## Table of band gaps for crystals of space group P3m1 that contain oxygen

This table lists the band gaps of 9 crystals of space group P3m1 that contain oxygen, as calculated with PBE in GPAW. Mean atomic masses in the table follow from the formulas and are not results of the calculations.

| crystal | mean atomic mass (u) | band gap (eV) |
|---|---|---|
| MgHg7O8 | 97.28 | 0.00 |
| InAgTeO | 91.57 | 0.00 |
| La5LuO9 | 67.57 | 3.68 |
| MgCd7O8 | 58.70 | 0.00 |
| HfTi2SnO8 | 43.41 | 3.60 |
| MgZn7O8 | 38.12 | 0.89 |
| LuScAl2O6 | 36.99 | 2.56 |
| K2NaNb3O9 | 34.93 | 2.42 |
| ZrNbSiO6 | 34.25 | 0.00 |

Close in mean atomic mass (34.93 u and 34.25 u), K2NaNb3O9 and ZrNbSiO6 are clearly apart in band gap (2.42 eV and 0.00 eV). In these data, mean atomic mass and band gap do not appear to be related in any clear way.